This page collects the calculated distance to the site's neighbours and change in volume per atom of 10 point defects in crystals that contain silicon, obtained with PBE in VASP.

```
crystal   crystal structure                      defect  mean distance to neighbours (Å)  change in volume (%)
SiGeN2O                  Cm                      25% Ga                           1.8916                 4.595
CoSi                  P2_13  Bi-doped, cell of 32 atoms                           2.6939                 4.343
Si7C                     R3  As-doped, cell of 32 atoms                           2.4580                 3.444
Si                  diamond                    6.25% Al                           2.4236                 1.714
TiSiC2                 P3m1  Ta-doped, cell of 36 atoms                           2.0533                 0.627
Si3GeSn4                 Pm                    6.25% Sb                           2.7456                 0.611
Si9GeC2                P3m1                    11.1% As                           2.4131                 0.261
Si2GeC                   Cm  As-doped, cell of 32 atoms                           2.3756                 0.179
WSiC2                P6_3mc   N-doped, cell of 32 atoms                           2.0056                -0.594
Si13Ge                  R3m   P-doped, cell of 42 atoms                           2.3573                -0.608
```

Si3GeSn4 with 6.25% Sb has the largest distance to the site's neighbours in the table, 2.7456 Å, and SiGeN2O with 25% Ga the smallest distance to the site's neighbours, 1.8916 Å. In this table, change in volume per atom and distance to the site's neighbours show no clear relation.